Calculated band gap and shear modulus of crystals that contain arsenic

Listed here are the band gap and shear modulus of 14 crystals that contain arsenic, as obtained from PBE calculations run in CP2K 2026.2.

| crystal | band gap (eV) | shear modulus (GPa) |
|---|---|---|
| B3AsPN (P3m1) | 0.000 | 84 |
| Na4NbSbAs4 (I222) | 1.230 | 8 |
| Al3SbAs2 (I-4m2) | 1.113 | 36 |
| PdAs2 (Pa-3) | 0.000 | 51 |
| LaRu4As12 (Im-3) | 0.000 | 73 |
| Al6SbAs3P2 (P31m) | 1.638 | 40 |
| Al4SbAs3 (Pmm2) | 0.896 | 37 |
| GaTlAsP (R3m) | 0.000 | 30 |
| Sr2AsH (P4/mmm) | 0.000 | 25 |
| InSbAsN (P3m1) | 0.000 | 19 |
| CdSiAs2 (I-42d) | 0.353 | 31 |
| Zn2Ge2As3P (C2) | 0.168 | 36 |
| Li3As (P6/mmm) | 1.020 | 13 |
| In2BAs3 (P3m1) | 0.000 | 25 |

Sorting the crystals by band gap does not bring the shear modulus into any recognisable order.